**Calculated mean nearest-neighbour distance and density of crystals that contain silicon**

The table collects the calculated mean nearest-neighbour distance and density of 14 crystals that contain silicon, obtained with PBEsol as implemented in VASP.

```
crystal      structure  mean nearest-neighbour distance (Å)  density (g/cm³)
BaCdSi2           Amm2                                2.739             4.98
Si4Sn3Pb9         P3m1                                2.738             7.18
TaNbSi2           Pmm2                                2.646             8.77
TaGaSi          P3_212                                2.632            10.12
HfTi3Si2Ge2         Pm                                2.535             6.95
Ti3V3Si2Ge         P-6                                2.494             5.49
HfTiV2Si4           Pm                                2.458             6.42
ZrNi2PdSi4          Pm                                2.366             6.33
V2Co2SiGe        P-4m2                                2.334             6.75
Ni3Ir2RuSi3       Amm2                                2.297            11.52
Si6SnC              Cm                                2.162             3.39
Zr5SiN8           R-3m                                2.039             5.63
SiSn3O8           P2/m                                1.943             6.40
Hf2SiGeO8         Immm                                1.869             7.72
```

A clear correlation between density and mean nearest-neighbour distance is not found in the present data. The highest density in the table is found for Ni3Ir2RuSi3 (11.52 g/cm³), and the lowest density for Si6SnC (3.39 g/cm³). Despite almost equal densities, 6.42 g/cm³ for HfTiV2Si4 and 6.40 g/cm³ for SiSn3O8, the two differ markedly in mean nearest-neighbour distance: 2.458 Å against 1.943 Å.